**Maximum shift of a host atom and defect formation energy of point defects in crystals that contain germanium**

Each row is one of 12 point defects in crystals that contain germanium. The columns give maximum shift of a host atom and defect formation energy. Every value was calculated with SevenNet-l3i5, using SevenNet.

```json
[
  {"crystal": "Al2Ga2GeO8", "crystal structure": "C2/m", "defect": "O interstitial, cell of 40 atoms", "max. shift of a host atom (Å)": 0.57, "defect formation energy (eV)": 2.53},
  {"crystal": "Ge", "crystal structure": "diamond", "defect": "F interstitial, cell of 33 atoms", "max. shift of a host atom (Å)": 0.06, "defect formation energy (eV)": -2.23},
  {"crystal": "GeSnSeS", "crystal structure": "R3m", "defect": "Sn interstitial, cell of 29 atoms", "max. shift of a host atom (Å)": 0.83, "defect formation energy (eV)": 1.56},
  {"crystal": "Si9Ge", "crystal structure": "Cm", "defect": "Si vacancy (site 7 of 9), cell of 29 atoms", "max. shift of a host atom (Å)": 0.35, "defect formation energy (eV)": 2.16},
  {"crystal": "GeTe", "crystal structure": "R3m", "defect": "Te-on-Ge antisite, cell of 32 atoms", "max. shift of a host atom (Å)": 0.12, "defect formation energy (eV)": 0.39},
  {"crystal": "GeO2", "crystal structure": "P4_2/mnm", "defect": "Li interstitial, cell of 25 atoms", "max. shift of a host atom (Å)": 0.18, "defect formation energy (eV)": -0.42},
  {"crystal": "Si5Ge3C2", "crystal structure": "C2", "defect": "Si vacancy (site 1 of 3), cell of 29 atoms", "max. shift of a host atom (Å)": 0.54, "defect formation energy (eV)": 1.96},
  {"crystal": "GeSnO4", "crystal structure": "Cmmm", "defect": "Sn-on-Ge antisite, cell of 24 atoms", "max. shift of a host atom (Å)": 0.13, "defect formation energy (eV)": -0.07},
  {"crystal": "Si3GeO8", "crystal structure": "P2/m", "defect": "O interstitial, cell of 49 atoms", "max. shift of a host atom (Å)": 0.43, "defect formation energy (eV)": 4.10},
  {"crystal": "Si3Ge2C", "crystal structure": "P3m1", "defect": "Ge-on-Si antisite (next to 1 C), cell of 24 atoms", "max. shift of a host atom (Å)": 0.08, "defect formation energy (eV)": 0.40},
  {"crystal": "SiGe2", "crystal structure": "Imm2", "defect": "Si-on-Ge antisite (next to 4 Ge), cell of 30 atoms", "max. shift of a host atom (Å)": 0.05, "defect formation energy (eV)": 0.08},
  {"crystal": "Zr2SiGeO8", "crystal structure": "I-4", "defect": "Si interstitial, cell of 25 atoms", "max. shift of a host atom (Å)": 1.35, "defect formation energy (eV)": 3.24}
]
```

The defect formation energy and the maximum shift of a host atom tend to rise together. Crystals with a higher defect formation energy mostly have a larger maximum shift of a host atom. Not every pair fits. For the O interstitial in Si3GeO8, the defect formation energy is 4.10 eV, higher than the 1.56 eV of the Sn interstitial in GeSnSeS. Its maximum shift of a host atom of 0.43 Å is smaller than the 0.83 Å of the Sn interstitial in GeSnSeS. No crystal here exceeds the O interstitial in Si3GeO8 in defect formation energy, at 4.10 eV. None falls below the F interstitial in Ge, at -2.23 eV. Each defect is neutral. Its energy counts atoms as exchanged with the pure elements.